What follows is a table of mean nearest-neighbour distance and minimum direct gap for 12 crystals of space group Cm, computed with VASP at the PBE level. These results do not establish that all of the crystals can be made. Some of them exist only on paper.

| crystal | mean nearest-neighbour distance (Å) | minimum direct gap (eV) |
|---|---|---|
| Ga3In3As2P4 | 2.4493 | 0.3 |
| InP2N3 | 1.7626 | 0.6 |
| Mg2Cd6Se5S3 | 2.5782 | 0.9 |
| Rb4Si2GeCS2 | 2.5608 | 1.1 |
| Zn4Se3S | 2.4242 | 1.3 |
| CaZn3O4 | 2.0247 | 1.3 |
| Sc3GaN4 | 2.0581 | 1.4 |
| AlGa2P3 | 2.3805 | 1.5 |
| La4TeS3O4 | 2.3540 | 1.7 |
| Mg4Te3Se | 2.7107 | 2.0 |
| Mg2ScGa3O8 | 1.9696 | 2.5 |
| Zr3Hf3N4O6 | 2.0871 | 3.0 |

The minimum direct gap ranges from 0.3 eV for Ga3In3As2P4 up to 3.0 eV for Zr3Hf3N4O6. No clear trend connects the minimum direct gap with the mean nearest-neighbour distance here. For the 4 crystals that contain oxygen, the mean minimum direct gap comes to 2.1 eV, against 1.1 eV for the other entries.